For 15 crystals of space group I-42d that contain sulfur, the table reports the elastic constant C13 and lattice parameter c, computed at the PBEsol level in the unnamed code.

```
crystal  C13 (GPa)  c (Å)
AgBS2           88   8.64
CuInS2          66  11.05
ZnBeS2          66  10.07
AgGaS2          63  10.50
LiBS2           60   8.07
MgHgS2          53  11.62
Ga2SiS          48  11.19
Ga2GeS          45  11.29
LiAlS2          42  10.15
LiGaS2          41  10.23
LiInS2          35  11.16
NaAlS2          32   8.97
LiYS2           32  12.16
NaGaS2          32   8.99
NaInS2          29  10.01
```

The elastic constant C13 ranges from 29 GPa for NaInS2 to 88 GPa for AgBS2. Within the present data, the elastic constant C13 gives little indication of the lattice parameter c. The 3 crystals that contain sodium have a mean elastic constant C13 of 31 GPa, compared with 53 GPa for the others.